Table of densities of states near the Fermi level for crystals of two elements

The table below covers 11 crystals of two elements. Its columns give the densities of states near the Fermi level. None of these values was measured. They come from MGGAC calculations in VASP 6.6.1. The crystal structures were relaxed beforehand with a different method, r2SCAN. The column for mean atomic mass needs no calculation. The formula gives it directly.

| crystal | DOS within 0.2 eV of the Fermi level (states/eV per atom) | mean atomic mass (u) |
|---|---|---|
| Ta3Pt4 (I4/mmm) | 0.45 | 189.02 |
| BaSi2 (CdI2 type) | 0.23 | 64.50 |
| AlP (NiAs type) | 0.07 | 28.98 |
| Al3Cu2 (P-3m1) | 0.20 | 41.61 |
| Pd3Se2 (R32) | 0.38 | 95.44 |
| Hf3Pt4 (I4/mmm) | 0.58 | 187.97 |
| TiSi (Pnma) | 0.26 | 37.98 |
| VS (Pnma) | 0.84 | 41.50 |
| Ge3Pb (P-4m2) | 0.02 | 106.27 |
| InBi (zinc blende) | 0.01 | 161.90 |
| ZrO (P-62m) | 0.02 | 53.61 |

VS has the highest density of states near the Fermi level in the table, at 0.84 states/eV per atom. InBi has the lowest density of states near the Fermi level, at 0.01 states/eV per atom. Knowing the mean atomic mass of a crystal in this table does not tell you much about its density of states near the Fermi level. Compare Al3Cu2 with VS. The mean atomic mass is almost equal (41.61 u and 41.50 u). The density of states near the Fermi level is not: 0.20 states/eV per atom for Al3Cu2, 0.84 states/eV per atom for VS.